### Calculated formation energy, lattice parameter a, Debye temperature and shear modulus of crystals of space group P4/mmm that contain iridium

For 9 crystals of space group P4/mmm that contain iridium, we calculated the formation energy, lattice parameter a, Debye temperature and shear modulus with r2SCAN, using the unnamed code. The results are collected in the table below.

```
crystal	formation energy (eV/atom)	a (Å)	elastic Debye temperature (K)	shear modulus (GPa)
Al4GaIr5	-0.911	2.999	384.39	106
NbIr	-0.585	2.862	360.70	110
TiAgIr2	-0.313	3.981	369.73	113
TiIr2W	-0.570	2.815	363.22	124
TaAlIr2	-0.901	2.894	397.71	145
NbIrRu2	-0.367	3.881	460.59	160
AlIr2W	-0.661	2.836	438.87	180
NiIr3	0.029	2.704	436.41	194
IrRu	-0.032	2.692	508.97	242
```

IrRu has the highest Debye temperature in the table, at 508.97 K, and NbIr has the lowest Debye temperature, at 360.70 K. The Debye temperature and the shear modulus largely go together in this set: a higher Debye temperature usually comes with a higher shear modulus. One departure concerns Al4GaIr5 and TiIr2W. With 384.39 K, Al4GaIr5 has a higher Debye temperature than TiIr2W with 363.22 K, but its shear modulus is lower: 106 GPa compared with 124 GPa.